# Calculated Poisson's ratio, formation energy and elastic constant C13 of crystals that contain zinc

The table lists the Poisson's ratio, formation energy and elastic constant C13 of 10 crystals that contain zinc, calculated with PBEsol in the unnamed code.

<table>
<tr><th>crystal</th><th>structure</th><th>Poisson's ratio</th><th>formation energy (eV/atom)</th><th>C13 (GPa)</th></tr>
<tr><td>ZnCd5Se3S3</td><td>P3m1</td><td>0.361</td><td>-0.61</td><td>41.01</td></tr>
<tr><td>Zn3TeS2</td><td>P3m1</td><td>0.302</td><td>-0.62</td><td>38.34</td></tr>
<tr><td>ZnCuO2</td><td>P-4m2</td><td>0.407</td><td>-0.89</td><td>140.06</td></tr>
<tr><td>MgZn2O3</td><td>P6_3mc</td><td>0.359</td><td>-1.87</td><td>100.89</td></tr>
<tr><td>HgZnTe2</td><td>R3m</td><td>0.326</td><td>-0.25</td><td>29.69</td></tr>
<tr><td>ZnSnAsP</td><td>R3m</td><td>0.278</td><td>-0.14</td><td>28.91</td></tr>
<tr><td>Zn6Se5S</td><td>R3</td><td>0.310</td><td>-0.69</td><td>38.90</td></tr>
<tr><td>ZnPbP2</td><td>I-42d</td><td>0.276</td><td>0.02</td><td>49.36</td></tr>
<tr><td>HfZn3Ga3</td><td>R-3m</td><td>0.259</td><td>-0.19</td><td>39.49</td></tr>
<tr><td>ZnAl2SiAs4</td><td>I-42m</td><td>0.263</td><td>-0.30</td><td>55.23</td></tr>
</table>

Of all entries, ZnCuO2 has the highest Poisson's ratio (0.407) and HfZn3Ga3 the lowest (0.259). In most cases, the crystals with the higher formation energy have the lower Poisson's ratio.

Exceptions exist. For ZnCd5Se3S3, the formation energy is -0.61 eV/atom and the Poisson's ratio 0.361, for Zn6Se5S they are -0.69 eV/atom and 0.310, so the formation energy of ZnCd5Se3S3 is higher while its Poisson's ratio is higher. One more counterexample is given by HgZnTe2 and Zn3TeS2. The formation energy of HgZnTe2, -0.25 eV/atom, is higher than the -0.62 eV/atom of Zn3TeS2, yet the Poisson's ratio of HgZnTe2, 0.326, is higher than the 0.302 of Zn3TeS2.